### Point defects in crystals that contain tin and their distance to the site's neighbours and change in volume per atom

The distance to the site's neighbours and change in volume per atom shown here for 17 point defects in crystals that contain tin were obtained by calculation, with PET-OMat-S+D3(BJ) as the method and UPET 0.3.1 as the program.

| crystal | crystal structure | defect | mean distance to neighbours (Å) | change in volume (%) |
|---|---|---|---|---|
| TiSnS4 | P-3m1 | Bi-doped, −1.2% biaxial strain in the (0001) plane, cell of 24 atoms | 2.9302 | 0.7 |
| SnPb2I4Br2 | P3m1 | Cl-doped, cell of 36 atoms | 2.9261 | -0.5 |
| Sn3Se4S2 | P3m1 | 25% Cl | 2.8555 | 1.1 |
| PtSnS | P2_13 | 12.5% I | 2.7065 | 3.6 |
| Sn4SeS7 | Pm | 7.14% P | 2.5865 | -0.1 |
| ZrSnSe2S2 | P3m1 | Nb-doped, cell of 24 atoms | 2.5596 | -1.1 |
| ZrTiSn2S8 | P3m1 | 4.17% P | 2.4628 | -0.5 |
| Si3Ge5Sn2 | C2 | Ga-doped, cell of 30 atoms | 2.4453 | 0.6 |
| SiSn6O8 | F-43m | Tl-doped, cell of 30 atoms | 2.4093 | 0.7 |
| Cu2SnS3 | Cc | 5.56% P | 2.3542 | -0.1 |
| SiGeSn2O8 | Cmm2 | Bi-doped, cell of 48 atoms | 2.1464 | 1.4 |
| Si4SnC5 | I-4m2 | 20% B | 2.1273 | 3.4 |
| TiSnPb2O6 | P4mm | Sc-doped, cell of 40 atoms | 2.1143 | 0.3 |
| Ba3Ti2SnO9 | Cmm2 | 11.1% N | 2.0935 | 1.5 |
| Cd2SnO4 | Pbam | Al-doped, cell of 28 atoms | 2.0546 | -2.4 |
| ZnSnP2 | I-42d | B-doped, cell of 40 atoms | 2.0305 | -3.9 |
| Mg2SiSnN4 | I-4 | Ge-doped, cell of 32 atoms | 1.8733 | 1.4 |

The distance to the site's neighbours and the change in volume per atom do not appear to be connected in any evident way here. No crystal in the table exceeds Bi-doped TiSnS4 in distance to the site's neighbours, which reaches 2.9302 Å there, and none falls below Ge-doped Mg2SiSnN4, at 1.8733 Å. A close match in distance to the site's neighbours does not guarantee one in change in volume per atom. Si4SnC5 with 20% B and Sc-doped TiSnPb2O6, at 2.1273 Å and 2.1143 Å, have changes in volume per atom of 3.4 % and 0.3 %.